Films that contain titanium: work function and density of states near the Fermi level

Below are 7 films that contain titanium with their work function and density of states near the Fermi level. Each value was computed in GPAW at the SCAN level. The input structures had been relaxed with LDA first.

| crystal | crystal structure | film | work function (eV) | DOS within 0.2 eV of the Fermi level (states/eV per atom) |
|---|---|---|---|---|
| Ti3Mo2Si5(010) | – | 10 Å, Mo at the surface | 4.22 | 0.80 |
| TiTaSi4(001) | – | 8 Å, Ta at the surface | 4.22 | 0.65 |
| TiSi2(001) | – | 8 Å, Ti at the surface | 3.77 | 0.69 |
| TiMo(100) | Cmmm | 10.9 Å | 3.72 | 1.17 |
| TiSi(010) | – | 10 Å, Ti at the surface | 3.68 | 0.62 |
| Hf2Ti3Si5(010) | – | 10 Å, Hf at the surface | 3.48 | 0.49 |
| Zr2Ti3Si5(010) | – | 10 Å, Zr at the surface | 3.25 | 0.58 |

In most cases, where the density of states near the Fermi level is higher, the work function is larger. The trend fails for TiMo(100) against TiTaSi4(001). Density of states near the Fermi level: 1.17 states/eV per atom and 0.65 states/eV per atom. Work function: 3.72 eV and 4.22 eV. The work function of TiMo(100) is smaller despite the higher density of states near the Fermi level.